Calculated formation energy, band gap and mean nearest-neighbour distance of crystals of space group Pm that contain sulfur

This section reports formation energy, band gap and mean nearest-neighbour distance of 19 crystals of space group Pm that contain sulfur, computed with PBE in the unnamed code. Unlike the other columns, the mean atomic mass is obtained from the formula and not computed. With PBE, calculated band gaps are typically smaller than measured ones.

| crystal | formation energy (eV/atom) | mean atomic mass (u) | band gap (eV) | mean nearest-neighbour distance (Å) |
|---|---|---|---|---|
| FeGe3Te2SeS | -0.031 | 80 | 0.0 | 2.6152 |
| Mg2ZnCdS4 | -1.077 | 44 | 2.2 | 2.4247 |
| ZnHg5S6 | -0.249 | 105 | 0.0 | 2.5122 |
| CdHg5S6 | -0.235 | 109 | 0.0 | 2.5856 |
| CdHg5SeS5 | -0.236 | 113 | 0.0 | 2.5927 |
| Hg5PbS6 | -0.177 | 117 | 0.3 | 2.6063 |
| CdNi3Ge4S8 | -0.196 | 52 | 0.0 | 2.2695 |
| GaIn2Te2S2 | -0.327 | 88 | 0.0 | 2.6006 |
| Ge3SnTe2S2 | -0.193 | 82 | 0.6 | 2.6533 |
| CdHg5Se5S | -0.272 | 129 | 0.0 | 2.6644 |
| ZnCd3Se3S | -0.650 | 84 | 0.7 | 2.5307 |
| Sb4Te4SeS | -0.146 | 111 | 0.3 | 2.8276 |
| Cd2SeS | -0.640 | 84 | 0.7 | 2.5955 |
| ZnPt3SO5 | -0.607 | 76 | 0.4 | 2.0435 |
| PtGe3Te2SeS | -0.060 | 97 | 0.0 | 2.6615 |
| ZnCd7TeSe3S4 | -0.621 | 84 | 0.5 | 2.5637 |
| Zn6Be4Te6SeS3 | -0.514 | 68 | 0.5 | 2.3704 |
| Zn8TeSe3S4 | -0.705 | 63 | 0.7 | 2.4037 |
| Cd8TeSe3S4 | -0.605 | 87 | 0.2 | 2.6103 |

There is a tendency for the band gap to be smaller in crystals whose formation energy is higher, with some exceptions. The tendency does not hold for Hg5PbS6 compared with GaIn2Te2S2. With a higher formation energy (-0.177 eV/atom, against -0.327 eV/atom for GaIn2Te2S2), Hg5PbS6 has a larger band gap, 0.3 eV against 0.0 eV.